Here we collect 6 films that contain manganese. For each one the table gives the maximum atomic spin moment and work function, calculated with LDA using CP2K 2026.2.

| crystal | crystal structure | film | max. spin moment of an atom (μB) | work function (eV) |
|---|---|---|---|---|
| Mn3BP2(100) | – | 8 Å, B at the surface | 2.33 | 4.72 |
| MnSe(001) | rock salt | 10.2 Å | 4.51 | 3.99 |
| MnP(100) | – | 8 Å, P at the surface | 2.58 | 4.88 |
| MnCoSi(010) | Pnma | 5.3 Å | 3.45 | 4.66 |
| Mn3AsP2(100) | – | 8 Å, As at the surface | 2.84 | 4.70 |
| Mn3P2Te(100) | – | 8 Å, Te at the surface | 3.04 | 4.58 |

The work function ranges from 3.99 eV for MnSe(001) up to 4.88 eV for MnP(100). If you compare pairs of crystals, the one with the larger maximum atomic spin moment mostly has the smaller work function. The tendency does not hold for MnP(100) and Mn3BP2(100). The maximum atomic spin moment of MnP(100) is 2.58 μB and that of Mn3BP2(100) is 2.33 μB, but the work function of MnP(100) (4.88 eV) is larger than that of Mn3BP2(100) (4.72 eV).